## Results on maximum atomic spin moment, band gap on the k-point mesh and volume per atom for crystals of space group Cmcm

For 10 crystals of space group Cmcm, the maximum atomic spin moment, band gap on the k-point mesh and volume per atom have been calculated with PBE+U, using VASP 6.6.1. The results are collected in the table below. Zero stands for any gap under 0.1 eV. The mean atomic mass listed in the table is not a result of the calculations but follows directly from the chemical formula.

| crystal | mean atomic mass (u) | max. spin moment of an atom (μB) | gap on the k-point mesh (eV) | volume per atom (Å³) |
|---|---|---|---|---|
| CaVAgO4 | 37.56 | 0.0 | 2.1 | 14.51 |
| K3VNiO4 | 32.33 | 0.0 | 2.0 | 17.75 |
| NaVCdO4 | 35.76 | 0.0 | 3.1 | 14.11 |
| K3NiPdO4 | 38.49 | 1.0 | 1.1 | 17.76 |
| RbCoSnF7 | 39.61 | 2.8 | 2.6 | 14.86 |
| La3FePbO8 | 62.14 | 4.2 | 0.5 | 15.73 |
| EuGa10Os2 | 94.59 | 6.7 | 0.0 | 17.34 |
| Eu2Zn5Sb | 94.07 | 6.7 | 0.0 | 22.43 |
| Eu2Mn2Zn3Sb | 91.46 | 6.8 | 0.0 | 22.26 |
| Gd3MoC7 | 59.25 | 7.0 | 0.0 | 12.56 |

The 3 crystals that contain vanadium have a mean band gap on the k-point mesh of 2.4 eV, compared with 0.6 eV for the others. The table shows a tendency for the maximum atomic spin moment to decrease as the band gap on the k-point mesh increases, though not without exceptions. RbCoSnF7 and K3VNiO4 form an exception: the larger band gap on the k-point mesh belongs to RbCoSnF7 (2.6 eV, compared with 2.0 eV), whereas its maximum atomic spin moment (2.8 μB) is larger than that of K3VNiO4 (0.0 μB).